# Distance to the site's neighbours and change in volume per atom for a set of point defects in crystals that contain oxygen

This table summarises the distance to the site's neighbours and change in volume per atom of 9 point defects in crystals that contain oxygen. The values are not measured but were calculated with SevenNet-l3i5 in SevenNet.

| crystal | crystal structure | defect | mean distance to neighbours (Å) | change in volume (%) |
|---|---|---|---|---|
| K2O | antifluorite | Cl-doped, cell of 24 atoms | 3.09 | 5.3 |
| SrHfO3 | Imma | 16.7% F | 2.32 | 3.1 |
| MgO | R-3m | 4.17% F | 2.24 | 1.6 |
| Li2TaNbO6 | R3 | Co-doped, cell of 40 atoms | 2.17 | 0.5 |
| In2O3 | R-3c | Sn-doped, cell of 30 atoms | 2.15 | 0.5 |
| Si2SnO6 | C2 | V-doped, cell of 36 atoms | 1.82 | 0.4 |
| MgZn5O6 | Cm | 6.67% Fe | 2.03 | 0.3 |
| GaInO3 | R32 | Sn-doped, cell of 40 atoms | 2.13 | 0.2 |
| BaWO4 | I4_1/a | N-doped, cell of 24 atoms | 1.84 | 0.1 |

The table shows a broad tendency for the change in volume per atom to follow the distance to the site's neighbours: where the distance to the site's neighbours is larger, the change in volume per atom is usually larger too. Sn-doped GaInO3 departs from this trend. Its distance to the site's neighbours is larger than that of V-doped Si2SnO6 (2.13 Å against 1.82 Å), yet its change in volume per atom is smaller (0.2 % against 0.4 %). The distance to the site's neighbours ranges from 1.82 Å for V-doped Si2SnO6 to 3.09 Å for Cl-doped K2O.